**Distance to the site's neighbours, change in volume per atom and density of states near the Fermi level of point defects in crystals that contain silicon**

The following table contains calculated values of distance to the site's neighbours, change in volume per atom and density of states near the Fermi level for 18 point defects in crystals that contain silicon. The calculations were carried out in VASP with PBEsol.

```json
[
  {"crystal": "SiGeSn", "crystal structure": "Pmm2", "defect": "12.5% In", "mean distance to neighbours (Å)": 2.694, "change in volume (%)": -0.240, "DOS within 0.4 eV of the Fermi level (states/eV per atom)": 0.1},
  {"crystal": "TiSi2", "crystal structure": "Cmcm", "defect": "12.5% Ge", "mean distance to neighbours (Å)": 2.776, "change in volume (%)": 1.559, "DOS within 0.4 eV of the Fermi level (states/eV per atom)": 0.3},
  {"crystal": "CoNi3Si8", "crystal structure": "Cmmm", "defect": "Li-doped, cell of 24 atoms", "mean distance to neighbours (Å)": 2.394, "change in volume (%)": 1.571, "DOS within 0.4 eV of the Fermi level (states/eV per atom)": 0.2},
  {"crystal": "WSi2", "crystal structure": "I4/mmm", "defect": "5.56% Ni, −3.6% biaxial strain in the (001) plane", "mean distance to neighbours (Å)": 2.551, "change in volume (%)": 1.056, "DOS within 0.4 eV of the Fermi level (states/eV per atom)": 0.3},
  {"crystal": "SiGe2Sn", "crystal structure": "P6_3mc", "defect": "12.5% Nb, +0.8% biaxial strain in the (0001) plane", "mean distance to neighbours (Å)": 2.516, "change in volume (%)": 0.113, "DOS within 0.4 eV of the Fermi level (states/eV per atom)": 0.2},
  {"crystal": "CaNi4Si2Pb", "crystal structure": "P-6m2", "defect": "Pt-doped, cell of 32 atoms", "mean distance to neighbours (Å)": 2.571, "change in volume (%)": 1.233, "DOS within 0.4 eV of the Fermi level (states/eV per atom)": 0.6},
  {"crystal": "CoNiSi4", "crystal structure": "P4/nmm", "defect": "Ge-doped, cell of 48 atoms", "mean distance to neighbours (Å)": 2.557, "change in volume (%)": 0.482, "DOS within 0.4 eV of the Fermi level (states/eV per atom)": 0.2},
  {"crystal": "TiSi", "crystal structure": "Cmmm", "defect": "6.25% Ge", "mean distance to neighbours (Å)": 2.756, "change in volume (%)": 0.695, "DOS within 0.4 eV of the Fermi level (states/eV per atom)": 0.6},
  {"crystal": "HfNi2Si2", "crystal structure": "I4/mmm", "defect": "Nb-doped, cell of 25 atoms", "mean distance to neighbours (Å)": 2.937, "change in volume (%)": -0.879, "DOS within 0.4 eV of the Fermi level (states/eV per atom)": 0.5},
  {"crystal": "Si5GeC4", "crystal structure": "Cm", "defect": "8.33% N", "mean distance to neighbours (Å)": 1.926, "change in volume (%)": -0.728, "DOS within 0.4 eV of the Fermi level (states/eV per atom)": 0.1},
  {"crystal": "NiSi", "crystal structure": "Pnma", "defect": "25% Ga, −0.5% biaxial strain in the (001) plane", "mean distance to neighbours (Å)": 2.457, "change in volume (%)": 2.252, "DOS within 0.4 eV of the Fermi level (states/eV per atom)": 0.3},
  {"crystal": "PtSi", "crystal structure": "Pnma", "defect": "6.25% In", "mean distance to neighbours (Å)": 2.741, "change in volume (%)": 1.642, "DOS within 0.4 eV of the Fermi level (states/eV per atom)": 0.2},
  {"crystal": "Co3PtSi4", "crystal structure": "R3", "defect": "25% Ni", "mean distance to neighbours (Å)": 2.586, "change in volume (%)": -0.385, "DOS within 0.4 eV of the Fermi level (states/eV per atom)": 0.9},
  {"crystal": "Mo4Si3Ge5", "crystal structure": "Pm", "defect": "20% As", "mean distance to neighbours (Å)": 2.771, "change in volume (%)": 0.392, "DOS within 0.4 eV of the Fermi level (states/eV per atom)": 0.2},
  {"crystal": "ZrIr2MoSi2", "crystal structure": "Pmn2_1", "defect": "Pt-doped, cell of 24 atoms", "mean distance to neighbours (Å)": 2.460, "change in volume (%)": 0.247, "DOS within 0.4 eV of the Fermi level (states/eV per atom)": 0.5},
  {"crystal": "TaSiC2", "crystal structure": "P6_3mc", "defect": "12.5% Sb", "mean distance to neighbours (Å)": 2.130, "change in volume (%)": 0.902, "DOS within 0.4 eV of the Fermi level (states/eV per atom)": 0.4},
  {"crystal": "PdPtSi2", "crystal structure": "P2_1/m", "defect": "25% Ag", "mean distance to neighbours (Å)": 2.694, "change in volume (%)": 1.264, "DOS within 0.4 eV of the Fermi level (states/eV per atom)": 0.3},
  {"crystal": "Cr3Si", "crystal structure": "Pm-3n", "defect": "25% As", "mean distance to neighbours (Å)": 2.521, "change in volume (%)": 0.996, "DOS within 0.4 eV of the Fermi level (states/eV per atom)": 0.7}
]
```

No clear relation between density of states near the Fermi level and distance to the site's neighbours can be seen in this table.